Here are 7 single layers that contain phosphorus with their electron affinity, ionisation energy and band gap. Every value comes from an HSE06 calculation run in Quantum ESPRESSO. Before these calculations, the structures had been relaxed with PBE.

| crystal | electron affinity (eV) | ionisation energy (eV) | band gap (eV) |
|---|---|---|---|
| B4PN3 | 1.9 | 5.7 | 3.77 |
| AlP | 2.6 | 5.8 | 3.22 |
| B2PN | 2.8 | 5.6 | 2.81 |
| B4P3N | 3.5 | 5.6 | 2.16 |
| BP | 4.1 | 5.4 | 1.38 |
| CrPS4 | 4.5 | 6.7 | 2.20 |
| CrPO4 | 5.0 | 9.2 | 4.26 |

A larger band gap mostly comes with a higher ionisation energy. Not every crystal fits. B4PN3 has a band gap of 3.77 eV and CrPS4 one of 2.20 eV, so the band gap of B4PN3 is larger. Yet the ionisation energy of B4PN3 is lower: 5.7 eV against 6.7 eV. Of all the crystals here, CrPO4 has the largest band gap (4.26 eV) and BP the smallest (1.38 eV).